### Table of density of states near the Fermi level, change in volume per atom and substitution energy for point defects in crystals that contain nickel

The table below gives the density of states near the Fermi level, change in volume per atom and substitution energy of 17 point defects in crystals that contain nickel, all calculated with PBEsol in VASP 6.6.1.

\begin{tabular}{lrrrrr}
\hline
crystal & crystal structure & defect & DOS within 0.4 eV of the Fermi level (states/eV per atom) & change in volume (\%) & substitution energy (eV) \\
\hline
CoNi3Si8 & Cmmm & As-doped, cell of 24 atoms & 0.254 & 1.89 & 1.127 \\
NiPdSi & P-62m & Ge-doped, cell of 27 atoms & 0.279 & 0.86 & 0.862 \\
Co2NiSi6 & P-3m1 & Ge-doped, cell of 36 atoms & 0.258 & 0.59 & 0.749 \\
Al2NiO4 & spinel & Sb-doped, cell of 28 atoms & 0.317 & 4.84 & 0.659 \\
Ni2Ge & P6\_3/mmc & Fe-doped, cell of 36 atoms & 0.584 & 0.10 & 0.514 \\
Al4Co2NiIr & P4/mmm & Fe-doped, cell of 32 atoms & 0.414 & -0.31 & 0.462 \\
LaNiSi & I4\_1md & Co-doped, −1.5\% biaxial strain in the (001) plane, cell of 30 atoms & 0.809 & -0.23 & 0.441 \\
Al2Ni & CdI2 type & Zn-doped, cell of 27 atoms & 0.441 & -0.39 & 0.423 \\
TiNiSi2 & P4/mmm & Sc-doped, cell of 32 atoms & 0.502 & 1.21 & 0.299 \\
NiTeSe & P3m1 & S-doped, cell of 27 atoms & 0.483 & -1.33 & -0.014 \\
ZrAlNi & P-62m & Sc-doped, cell of 27 atoms & 0.571 & -0.11 & -0.030 \\
LuZnInNi & F-43m & Ga-doped, cell of 32 atoms & 0.408 & 0.27 & -0.049 \\
NiSi2 & I4/mmm & Mn-doped, −0.75\% biaxial strain in the (001) plane, cell of 24 atoms & 0.244 & -0.88 & -0.242 \\
Fe2CoNi & Pmm2 & Pt-doped, cell of 24 atoms & 1.093 & 2.33 & -0.255 \\
Mg3MnNi2 & Fd-3m & Zn-doped, cell of 24 atoms & 0.605 & 0.66 & -0.367 \\
Ni & fcc & Fe-doped, cell of 27 atoms & 1.386 & 0.27 & -0.404 \\
BaHfAl6Ni4 & P6/mmm & Pt-doped, cell of 36 atoms & 0.581 & 1.08 & -1.072 \\
\hline
\end{tabular}

The values give no sign of a systematic link between the substitution energy and the change in volume per atom. No crystal in the table exceeds the change in volume per atom of Sb-doped Al2NiO4, which is 4.84 %, and none falls below that of S-doped NiTeSe, which is −1.33 %.